**Density of states near the Fermi level and net spin moment per atom, calculated for films that contain cobalt**

The table gives density of states near the Fermi level and net spin moment per atom for 8 films that contain cobalt, calculated with PBE in GPAW. Structures come from an earlier relaxation with PBEsol.

\begin{tabular}{lrrrr}
\hline
crystal & crystal structure & film & DOS within 0.2 eV of the Fermi level (states/eV per atom) & net moment per atom (μB) \\
\hline
CoS2(001) & Pa-3 & 8.1 Å & 0.466 & 0.079 \\
Fe3Co(010) & Cmmm & 5.9 Å & 0.932 & 2.378 \\
MnCoP(010) & Pnma & 3.4 Å & 0.843 & 1.125 \\
FeCo(010) & Cmmm & 8.0 Å & 1.054 & 2.220 \\
CoIr(001) & – & 9 Å, Ir at the surface & 1.671 & 0.789 \\
Co2PtIr(001) & – & 9 Å, Pt at the surface & 1.459 & 1.012 \\
CoPt(001) & – & 9 Å, Pt at the surface & 1.225 & 1.204 \\
FeCo2Pt(110) & Pmmm & 4.2 Å & 1.015 & 1.693 \\
\hline
\end{tabular}

Fe3Co(010) has the largest net spin moment per atom in the table, 2.378 μB. The smallest belongs to CoS2(001), with 0.079 μB. In these data, net spin moment per atom does not follow density of states near the Fermi level in any clear way.